### Crystals that contain niobium: longitudinal speed of sound and density of states at the Fermi level

Below are longitudinal speed of sound and density of states at the Fermi level for 6 crystals that contain niobium. The values were computed with r2SCAN, using the unnamed code.

```
crystal         structure  longitudinal speed of sound (km/s)  DOS at the Fermi level (states/eV per atom)
SrNbO3   cubic perovskite                               7.334                                          0.2
NbC             rock salt                               8.766                                          0.4
NbN             rock salt                               7.846                                          0.5
NbMo                 Cmmm                               5.812                                          0.6
TiNbMo2           Heusler                               5.402                                          1.1
TaNb                 Cmmm                               4.508                                          1.3
```

Density of states at the Fermi level: maximum 1.3 states/eV per atom (TaNb), minimum 0.2 states/eV per atom (SrNbO3). As a tendency, longitudinal speed of sound is lower in crystals whose density of states at the Fermi level is higher. The tendency does not hold for NbC and SrNbO3. Although the density of states at the Fermi level of NbC (0.4 states/eV per atom) is higher than that of SrNbO3 (0.2 states/eV per atom), its longitudinal speed of sound (8.766 km/s) is higher than that of SrNbO3 (7.334 km/s).